**Values of densities of states near the Fermi level for a set of crystals that contain titanium**

The table holds calculated densities of states near the Fermi level for 16 crystals that contain titanium. The method was PBE, and the program was CP2K. A note on structures. These were relaxed with PBEsol before the calculations here. The mean atomic mass comes straight from the formula. It is not an output of the calculations.

```
crystal            DOS within 0.2 eV of the Fermi level (states/eV per atom)  mean atomic mass (u)
TiW3 (Cmmm)                                                            0.766                149.85
Ti2W3 (C2/m)                                                           1.083                129.45
TiTa (Pmmn)                                                            1.085                114.41
TiW2Si3Ge3 (Cm)                                                        0.307                 79.74
Hf2TiC3 (Immm)                                                         0.141                 73.48
HfTiSi2 (Pmmm)                                                         0.484                 70.63
TiTaAlC (P-6m2)                                                        0.345                 66.95
Zr3Ti2Al (R32)                                                         1.098                 66.06
HfTiN2 (Pmmn)                                                          0.358                 63.59
TiCu (P3m1)                                                            0.932                 55.71
TiSiGe (C2/c)                                                          0.364                 49.53
TiTaGe2O6 (Fm-3m)                                                      0.436                 47.01
TiNbAlC (P-6m2)                                                        0.335                 44.94
Ti2Al5Mo (Pmm2)                                                        0.584                 40.82
Ti2N (I4_1/amd)                                                        0.415                 36.58
TiH2 (fluorite)                                                        0.565                 16.63
```

Look at the density of states near the Fermi level and mean atomic mass columns side by side. No clear trend appears in this set.